The table below lists mean nearest-neighbour distance, minimum direct gap, surface energy and electron affinity for 9 films with (010) faces. All values are calculated, using r2SCAN+D4 in the unnamed plane-wave code.

\begin{tabular}{lrrrrrr}
\hline
crystal & crystal structure & film & mean nearest-neighbour distance (Å) & minimum direct gap (eV) & surface energy (J/m²) & electron affinity (eV) \\
\hline
ZnCd3O4(010) & C2/m & 4.9 Å & 2.027 & 0.24 & 1.49 & 4.620 \\
Ga4CdBi4S(010) & R3m & 6.6 Å & 2.624 & 0.70 & 0.47 & 4.119 \\
AlGaAsP(010) & Cm & 5.9 Å & 2.358 & 0.71 & 1.04 & 4.921 \\
SrZnO2(010) & Pnma & 5.0 Å & 2.001 & 1.49 & 1.68 & 2.602 \\
AlGaIn2P4(010) & Cm & 10.0 Å & 2.390 & 1.73 & 0.93 & 4.206 \\
ZnBe3TeSe2S(010) & Cm & 11.4 Å & 2.194 & 2.15 & 0.84 & 3.945 \\
Mg2Zn3Te5(010) & R3m & 6.6 Å & 2.635 & 2.57 & 0.41 & 3.286 \\
Li3Al2GaO6(010) & C2/m & 12.8 Å & 1.904 & 4.16 & 2.39 & 2.059 \\
CsCN(010) & Amm2 & 14.4 Å & 1.864 & 5.17 & 0.19 & 1.210 \\
\hline
\end{tabular}

There is a rough inverse trend. A larger electron affinity mostly comes with a smaller minimum direct gap. ZnBe3TeSe2S(010) and SrZnO2(010) go against this. ZnBe3TeSe2S(010) has the larger electron affinity of the two (3.945 eV against 2.602 eV), but its minimum direct gap is larger: 2.15 eV against 1.49 eV. ZnCd3O4(010) has the smallest minimum direct gap here, 0.24 eV. At the other end is CsCN(010), with 5.17 eV.